Calculated values of defect formation energy, maximum shift of a host atom, outward shift of the neighbours and gap between filled and empty levels are given for 6 gallium vacancies in crystals that contain nitrogen. All calculations were carried out in VASP at the r2SCAN level.

| crystal | crystal structure | defect | defect formation energy (eV) | max. shift of a host atom (Å) | mean outward shift of neighbours (Å) | gap between filled and empty levels (eV) |
|---|---|---|---|---|---|---|
| Ga8As7N | R3 | Ga vacancy (site 3 of 4), cell of 31 atoms | 2.095 | 0.8 | -0.23 | 0.000 |
| AlGaPN | P3m1 | Ga vacancy, cell of 35 atoms | 3.431 | 0.5 | 0.28 | 0.000 |
| Sc3GaN4 | P4/mmm | Ga vacancy, cell of 31 atoms | 4.981 | 0.2 | 0.18 | 0.000 |
| Ga5In3N8 | P3m1 | Ga vacancy (site 1 of 5), cell of 47 atoms | 6.893 | 0.4 | 0.32 | 0.071 |
| Al3Ga2InN6 | Cm | Ga vacancy (site 1 of 2), cell of 23 atoms | 7.107 | 0.3 | 0.23 | 0.242 |
| Ga5InN6 | Cm | Ga vacancy (site 4 of 5), cell of 23 atoms | 7.139 | 0.2 | 0.18 | 0.258 |

A broad positive relation between gap between filled and empty levels and defect formation energy is observed: a larger gap between filled and empty levels mostly goes with a higher defect formation energy. The 3 crystals that contain indium have a mean gap between filled and empty levels of 0.190 eV, against 0.000 eV for the rest. The defect energies are for neutral defects, with atoms exchanged with the pure elements.